## Computed distance to the site's neighbours and maximum gap near the Fermi level for a set of point defects in crystals that contain nitrogen

Here you find 12 point defects in crystals that contain nitrogen with their distance to the site's neighbours and maximum gap near the Fermi level, each calculated with r2SCAN in GPAW 26.7.0.

| crystal | crystal structure | defect | mean distance to neighbours (Å) | max. gap near the Fermi level (eV) |
|---|---|---|---|---|
| AlN | rock salt | 12.5% C | 2.0399 | 4.5 |
| GaAlN2 | P3m1 | In-doped, cell of 36 atoms | 2.0997 | 3.1 |
| SiGeSnN4 | Imma | Sb-doped, cell of 28 atoms | 2.0853 | 2.1 |
| Si5GeN8 | Cc | Ce-doped, cell of 28 atoms | 2.1714 | 1.8 |
| Si3N4 | P6_3/m | Se-doped, cell of 28 atoms | 1.9619 | 1.7 |
| Ge3N4 | Fd-3m | 12.5% C | 1.9897 | 1.7 |
| GeN2 | Pa-3 | As-doped, cell of 24 atoms | 2.0882 | 0.9 |
| NaSnN | P6_3mc | 25% Sb | 2.2462 | 0.8 |
| HfGe5N8 | I-4 | Sb-doped, cell of 28 atoms | 2.1255 | 0.7 |
| AlIn2N3 | P3m1 | S-doped, cell of 36 atoms | 2.4846 | 0.6 |
| Hf3N4 | I-43d | Ge-doped, cell of 28 atoms | 2.5555 | 0.6 |
| Sc3InN4 | I4/mmm | 25% C | 2.3024 | 0.4 |

In general, a larger distance to the site's neighbours goes with a smaller maximum gap near the Fermi level in this table. In-doped GaAlN2 and Se-doped Si3N4 go against the tendency. The distance to the site's neighbours of In-doped GaAlN2 is larger (2.0997 Å, compared with 1.9619 Å), and still its maximum gap near the Fermi level is larger: 3.1 eV compared with 1.7 eV. Ce-doped Si5GeN8 likewise departs from the pattern when you set it beside As-doped GeN2. Its distance to the site's neighbours is larger (2.1714 Å versus 2.0882 Å), but its maximum gap near the Fermi level is larger, with 1.8 eV against 0.9 eV. The distance to the site's neighbours ranges from 1.9619 Å for Se-doped Si3N4 up to 2.5555 Å for Ge-doped Hf3N4.